### Fermi velocity and density of states near the Fermi level of crystals that contain gold

The table lists the Fermi velocity and density of states near the Fermi level of 7 crystals that contain gold, as calculated with AM05 in Elk 10.4.9. All structures had been relaxed with r2SCAN before the values were calculated. Values of the mean atomic mass derive from the formula rather than from the calculations.

```
crystal	structure	mean Fermi velocity (×10⁵ m/s)	DOS within 0.2 eV of the Fermi level (states/eV per atom)	mean atomic mass (u)
CoAuSn2	P-3m1	5.9	0.6	123.33
NiAuSn2	P-3m1	7.3	0.4	123.27
Mg2AuGe	F-43m	8.1	0.5	79.55
AlAu	R-3m	10.5	0.3	111.98
AlAu	CsCl type	10.6	0.4	111.98
AlAu	Cmmm	12.9	0.2	111.98
CdAu	CsCl type	15.1	0.2	154.69
```

The highest Fermi velocity in the table is found for CdAu (15.1 ×10⁵ m/s), the lowest for CoAuSn2 (5.9 ×10⁵ m/s). The Fermi velocity mostly decreases as the density of states near the Fermi level increases. An exception is Mg2AuGe: its density of states near the Fermi level is higher than that of NiAuSn2 (0.5 states/eV per atom against 0.4 states/eV per atom), yet its Fermi velocity is higher (8.1 ×10⁵ m/s against 7.3 ×10⁵ m/s).